Below you will find 6 crystals of space group Cmm2 that contain phosphorus. Their volume per atom and lattice parameter b were calculated with r2SCAN, and VASP was the program used. These results do not tell us which of the crystals can be made. Some of them have only ever existed on paper.

```json
[
  {"crystal": "AlIn3Sb2P2", "volume per atom (Å³)": 28.7, "b (Å)": 8.687},
  {"crystal": "Mg3Sb2As2P2", "volume per atom (Å³)": 26.7, "b (Å)": 8.851},
  {"crystal": "Nb2Cd3Sb2P2", "volume per atom (Å³)": 25.1, "b (Å)": 8.968},
  {"crystal": "Ga2In2SbP3", "volume per atom (Å³)": 25.0, "b (Å)": 8.274},
  {"crystal": "AlGaIn2As2P2", "volume per atom (Å³)": 24.2, "b (Å)": 8.184},
  {"crystal": "AlIn3P2N2", "volume per atom (Å³)": 18.7, "b (Å)": 7.639}
]
```

A quick scan shows that the volume per atom ranges from 18.7 Å³ for AlIn3P2N2 up to 28.7 Å³ for AlIn3Sb2P2. One trend stands out: when the volume per atom is larger, the lattice parameter b is in most cases larger too. Looking closely, AlIn3Sb2P2 and Nb2Cd3Sb2P2 do not fit the pattern. The volume per atom is 28.7 Å³ for AlIn3Sb2P2 and 25.1 Å³ for Nb2Cd3Sb2P2, while the lattice parameter b is 8.687 Å for AlIn3Sb2P2 and 8.968 Å for Nb2Cd3Sb2P2, so the lattice parameter b of AlIn3Sb2P2 is smaller.